# Calculated electron affinity and minimum direct gap of films that contain oxygen

Each row gives the calculated electron affinity and minimum direct gap of one of 10 films that contain oxygen (LDA, GPAW 26.7.0). The geometries come from an earlier relaxation with PBEsol.

```json
[
  {"crystal": "CaMgO4(001)", "crystal structure": "P2_1/c", "film": "5.2 Å", "electron affinity (eV)": 1.89, "minimum direct gap (eV)": 3.19},
  {"crystal": "HfO2(100)", "crystal structure": "P4_2/nmc", "film": "3.6 Å", "electron affinity (eV)": 2.65, "minimum direct gap (eV)": 3.82},
  {"crystal": "LiAlO2(001)", "crystal structure": "P4_12_12", "film": "4.7 Å", "electron affinity (eV)": 2.90, "minimum direct gap (eV)": 3.50},
  {"crystal": "ZrO2(001)", "crystal structure": "–", "film": "8 Å, O at the surface", "electron affinity (eV)": 3.70, "minimum direct gap (eV)": 3.76},
  {"crystal": "ZnBeO2(110)", "crystal structure": "I-42d", "film": "9.0 Å", "electron affinity (eV)": 4.00, "minimum direct gap (eV)": 2.85},
  {"crystal": "ZrHfO4(010)", "crystal structure": "–", "film": "10 Å, O at the surface", "electron affinity (eV)": 4.05, "minimum direct gap (eV)": 3.42},
  {"crystal": "MgZnCdO3(100)", "crystal structure": "Imm2", "film": "6.7 Å", "electron affinity (eV)": 4.86, "minimum direct gap (eV)": 1.07},
  {"crystal": "MgZnO2(001)", "crystal structure": "–", "film": "12 Å, Zn at the surface", "electron affinity (eV)": 5.00, "minimum direct gap (eV)": 1.23},
  {"crystal": "Ga2O3(100)", "crystal structure": "C2/m", "film": "17.9 Å", "electron affinity (eV)": 5.22, "minimum direct gap (eV)": 2.17},
  {"crystal": "TiO2(010)", "crystal structure": "Pbca", "film": "9.2 Å", "electron affinity (eV)": 5.77, "minimum direct gap (eV)": 2.45}
]
```

Of all entries, TiO2(010) has the largest electron affinity, at 5.77 eV, while CaMgO4(001) has the smallest, at 1.89 eV. Crystals with a larger minimum direct gap mostly have a smaller electron affinity. ZrO2(001) goes against this: its minimum direct gap is larger than that of CaMgO4(001) (3.76 eV against 3.19 eV), yet its electron affinity is larger (3.70 eV against 1.89 eV).